In this experiment 8 crystals of space group P4/n were calculated with PBEsol in the unnamed plane-wave code, and their lattice parameter c, band gap and volume per atom are set out below.

| crystal | c (Å) | band gap (eV) | volume per atom (Å³) |
|---|---|---|---|
| Sr5Br8Cl2 | 6.930 | 4.49 | 29.8 |
| Ba5Br8Cl2 | 7.204 | 4.27 | 33.8 |
| Ca5Br8Cl2 | 6.662 | 4.23 | 26.5 |
| Pb5Br8Cl2 | 6.908 | 2.48 | 29.4 |
| Y2ReO5 | 5.593 | 0.81 | 12.4 |
| WMoO6 | 7.983 | 0.81 | 13.5 |
| La2ReO5 | 5.933 | 0.80 | 14.3 |
| Sc2ReO5 | 5.274 | 0.63 | 10.9 |

Sorting the table by volume per atom shows the band gap increasing for the most part. An exception is La2ReO5: its volume per atom is larger than that of Y2ReO5 (14.3 Å³ against 12.4 Å³), yet its band gap is smaller (0.80 eV against 0.81 eV). Similar values of volume per atom need not imply similar values of band gap: Sr5Br8Cl2 and Pb5Br8Cl2 have 29.8 Å³ and 29.4 Å³, but 4.49 eV and 2.48 eV.